Table contents: band gaps of 8 crystals of space group Cmc2_1, from PBE calculations performed with VASP. The calculations used structures relaxed at the PBEsol level. Unlike the other columns, the mean atomic mass follows from the chemical formula rather than from calculation.

| crystal | band gap (eV) | mean atomic mass (u) |
|---|---|---|
| Si2N2O | 5.043 | 20.0 |
| NbAlO4 | 3.123 | 30.6 |
| NbSbO5 | 2.537 | 42.1 |
| Si2P2O | 1.342 | 26.8 |
| Si2As2O | 1.055 | 44.4 |
| NaLiS3 | 1.014 | 25.2 |
| ZrGeTe4 | 0.173 | 112.4 |
| WMo2N3 | 0.000 | 69.6 |

A larger band gap is mostly accompanied by a lower mean atomic mass. Compared with NaLiS3, NbSbO5 has a larger band gap (2.537 eV against 1.014 eV), while its mean atomic mass is higher (42.1 u against 25.2 u). For the subset of 5 crystals that contain oxygen, the mean band gap is 2.620 eV. For the remaining crystals it is 0.396 eV.

PBE generally underestimates band gaps relative to experiment.